Computed values of maximum atomic spin moment and gap between filled and empty levels for point defects in crystals that contain aluminium

For 13 point defects in crystals that contain aluminium, the maximum atomic spin moment and gap between filled and empty levels were calculated with r2SCAN+rVV10, using VASP. The results are given in the table below. The geometries used here come from a relaxation carried out beforehand with PBEsol.

```
crystal	crystal structure	defect	max. spin moment of an atom (μB)	gap between filled and empty levels (eV)
LiAlH4	P-43m	Cd-doped, cell of 48 atoms	0.07	0.000
ScAl3O6	R3	Sc vacancy, cell of 39 atoms	0.49	0.000
Al4Bi2O9	Pbam	Bi vacancy, cell of 29 atoms	0.48	0.000
AlGaO3	–	Zn-doped, sheet, cell of 35 atoms	0.13	0.000
Al5GaN6	P31m	6.67% Cd	0.16	0.000
ScAl7N8	Cm	14.3% Hg	0.21	0.000
AlGa2InO6	R3	In vacancy, cell of 39 atoms	0.50	0.171
Al2O3	R-3	Al vacancy (site 3 of 3), cell of 39 atoms	0.51	0.188
Zn3Al2S6	R3	In-doped, cell of 33 atoms	0.27	0.255
Al2AsP	R3m	Al-on-As antisite, +1.2% biaxial strain in the (0001) plane, cell of 28 atoms	0.17	0.300
Na3AlP2	Ibam	Si-doped, cell of 24 atoms	0.19	0.324
AlBiO3	R3c	Hg-doped, cell of 40 atoms	0.19	0.404
Al2B3N5	Cm	N vacancy (site 5 of 5), cell of 29 atoms	0.14	0.839
```

No clear connection between the maximum atomic spin moment and the gap between filled and empty levels can be seen among these crystals.